**Results for gold-doped crystals: maximum gap near the Fermi level and maximum atomic spin moment**

The table lists 6 gold-doped crystals with their maximum gap near the Fermi level and maximum atomic spin moment. All values were calculated with r2SCAN+D3(BJ)-ATM in the unnamed code.

```
crystal  crystal structure                      defect  max. gap near the Fermi level (eV)  max. spin moment of an atom (μB)
BeO               P4_2/mnm  Au-doped, cell of 64 atoms                               3.842                              0.45
Si3N4                 P31c  Au-doped, cell of 28 atoms                               2.139                              0.44
Mg5ZnO6               Amm2  Au-doped, cell of 48 atoms                               1.022                              0.42
CdSiAs2              I-42d  Au-doped, cell of 40 atoms                               0.790                              0.14
Ca2SnO4               Pbam  Au-doped, cell of 28 atoms                               0.664                              0.34
HgO                   Pnma  Au-doped, cell of 32 atoms                               0.525                              0.37
```

At the top of the range lies Au-doped BeO, with a maximum atomic spin moment of 0.45 μB. At the bottom lies Au-doped CdSiAs2, with 0.14 μB. Crystals with a larger maximum atomic spin moment tend to have a larger maximum gap near the Fermi level as well. The rule is not strict. Au-doped HgO is an exception. Its maximum atomic spin moment is larger than that of Au-doped CdSiAs2 (0.37 μB against 0.14 μB). Yet its maximum gap near the Fermi level, 0.525 eV, is smaller than that of Au-doped CdSiAs2, 0.790 eV.